## Calculated lattice parameter c, minimum optical phonon frequency and elastic constant C33 for crystals of space group P6_3/mmc that contain antimony

For 10 crystals of space group P6_3/mmc that contain antimony, we calculated the lattice parameter c, minimum optical phonon frequency and elastic constant C33 with PBEsol, using VASP 6.6.1. The results are collected in the following table.

| crystal | c (Å) | min. optical phonon at Γ (cm⁻¹) | C33 (GPa) |
|---|---|---|---|
| CsHgSb | 11.5947 | 26 | 27 |
| Rb3Sb | 11.1315 | 30 | 25 |
| K3Sb | 10.6848 | 37 | 29 |
| BaAgSb | 9.1332 | 54 | 52 |
| BaLiSb | 8.9354 | 64 | 45 |
| NaHgSb | 8.7233 | -57 | 19 |
| SrAuSb | 8.6286 | 23 | 60 |
| Li2CuSb | 8.4073 | 19 | 73 |
| Li3Sb | 8.2579 | 54 | 76 |
| CaAuSb | 8.0192 | -53 | 59 |

The elastic constant C33 is highest for Li3Sb (76 GPa) and lowest for NaHgSb (19 GPa). In most cases, the crystal with the higher elastic constant C33 has the smaller lattice parameter c. An exception: K3Sb has an elastic constant C33 of 29 GPa and NaHgSb one of 19 GPa, so the elastic constant C33 of K3Sb is higher. Even so, the lattice parameter c of K3Sb (10.6848 Å) is larger than that of NaHgSb (8.7233 Å). When a phonon frequency appears with a minus sign, read it as an imaginary frequency. The structure is then not stable in this form.